Computed Debye temperature, Young's modulus and band gap of crystals that contain oxygen

We look at 10 crystals that contain oxygen in this table. The Debye temperature, Young's modulus and band gap were calculated with PBE, using VASP. Calculations like these do not tell us whether all of these crystals can be made. Some exist only on paper.

| crystal | elastic Debye temperature (K) | Young's modulus (GPa) | band gap (eV) |
|---|---|---|---|
| TaVO4 (Cmmm) | 532.39 | 243.3 | 0.000 |
| CdPdO2 (Pmna) | 250.26 | 66.2 | 0.819 |
| NaLaTi2O6 (Fm-3m) | 655.01 | 254.8 | 1.777 |
| LiPbIO (C2/m) | 133.78 | 20.9 | 2.439 |
| LaTaSi2O8 (I-4m2) | 499.87 | 181.3 | 2.974 |
| YAl2InO6 (R3) | 568.17 | 199.9 | 3.222 |
| Mg2TiSiO6 (R3) | 785.62 | 244.6 | 3.371 |
| ZrHf3O8 (Immm) | 499.50 | 260.9 | 3.722 |
| Sr2CaMgC4O12 (Pm) | 414.22 | 70.8 | 4.472 |
| SiO2 (P3_221) | 562.18 | 87.4 | 5.671 |

Crystals with a higher Debye temperature tend to have a higher Young's modulus as well. The tendency does not always hold. For YAl2InO6 the Debye temperature is 568.17 K, for ZrHf3O8 it is 499.50 K. The Young's modulus of YAl2InO6 is 199.9 GPa, which is lower than the 260.9 GPa of ZrHf3O8. The mean Debye temperature is 615.89 K for the 3 crystals that contain silicon. It is 436.19 K for all the others. The Debye temperature spans a range from 133.78 K for LiPbIO to 785.62 K for Mg2TiSiO6. YAl2InO6 and SiO2 have nearly the same Debye temperature, 568.17 K and 562.18 K. Their Young's modulus differs clearly: 199.9 GPa against 87.4 GPa.